## Table of calculated effective electron mass, volume per atom and effective hole mass: crystals of space group R-3c

The table lists the effective electron mass, volume per atom and effective hole mass of 13 crystals of space group R-3c, calculated with PBE in CP2K 2026.2.

| crystal | electron mass (mₑ) | volume per atom (Å³) | hole mass (mₑ) |
|---|---|---|---|
| Sr3CdPtO6 | 0.39 | 14.881 | 1.76 |
| LuYO3 | 0.45 | 14.273 | 0.84 |
| Sr3ZnPtO6 | 0.39 | 14.221 | 1.79 |
| YScO3 | 0.67 | 12.702 | 0.77 |
| LiZn3SbO6 | 0.20 | 12.349 | 1.97 |
| CdCO3 | 0.56 | 12.126 | 1.79 |
| NbCuO3 | 0.49 | 11.418 | 2.70 |
| LaAlO3 | 0.67 | 11.207 | 1.67 |
| AlBiO3 | 0.43 | 11.197 | 1.04 |
| MgSiO3 | 0.37 | 11.102 | 2.76 |
| LiNbO3 | 0.57 | 11.014 | 1.91 |
| Ga2O3 | 0.20 | 10.183 | 1.41 |
| AlGaO3 | 0.30 | 9.550 | 0.77 |

The largest volume per atom belongs to Sr3CdPtO6 (14.881 Å³), the smallest to AlGaO3 (9.550 Å³). We find no clear link between the effective electron mass and the volume per atom in this set. The 3 crystals that contain aluminium have a mean volume per atom of 10.651 Å³, the others a mean of 12.427 Å³.